We collect here the density and volume per atom of 10 crystals of space group Fm-3m. PET-OMAD-S calculations in UPET provide every value.

| crystal | density (g/cm³) | volume per atom (Å³) |
|---|---|---|
| Rb2TlBiCl6 | 3.7 | 35.83 |
| Cs2TeBr6 | 4.5 | 35.83 |
| Rb2TeBr6 | 4.2 | 34.35 |
| K2TeBr6 | 3.8 | 33.34 |
| Cs2PbCl6 | 4.0 | 31.50 |
| Rb2PbCl6 | 3.7 | 29.53 |
| Rb2TiCl6 | 3.0 | 26.99 |
| TaAu3 | 19.0 | 16.86 |
| Li3As | 2.8 | 14.05 |
| Ca2LiOsO6 | 5.6 | 10.99 |

The volume per atom climbs step by step as one element descends its group: K2TeBr6 33.34 Å³, Rb2TeBr6 34.35 Å³, Cs2TeBr6 35.83 Å³. We find no clear connection between the density and the volume per atom among these crystals. Density equals the mean atomic mass divided by the volume per atom. With the mass in u and the volume in Å³, multiplying by 1.6605 gives the density in g/cm³. Averaged over the 3 crystals that contain tellurium, the volume per atom comes to 34.51 Å³, compared with 23.68 Å³ for the rest.